# Calculated band gaps for crystals of three elements

For 9 crystals of three elements we calculated the band gaps with HLE17 in VASP, and the results are gathered in the table below. The geometries were taken from an earlier relaxation with r2SCAN. The mean atomic mass is not a result of the calculations but follows directly from the chemical formula.

```
crystal                band gap (eV)  mean atomic mass (u)
Nb5MoN6 (P-6m2)                  0.0                    54
MgBi2O6 (P-42_1m)                0.0                    60
TaTlPt (half-Heusler)            0.4                   193
Y4ScAs5 (I4/m)                   0.0                    78
HfNb5N6 (P-6m2)                  0.0                    61
Ba3As2O8 (R-3m)                  5.0                    53
SrWO4 (I4_1/a)                   4.5                    56
YNbO4 (I4_1/a)                   4.0                    41
Ba3Ta2O8 (R-3m)                  5.6                    69
```

Taken as a group, the 5 crystals that contain oxygen have a mean band gap of 3.8 eV, the others one of 0.1 eV. Knowing the band gap of a crystal here does not tell you much about its mean atomic mass, since the two are not related in any obvious way.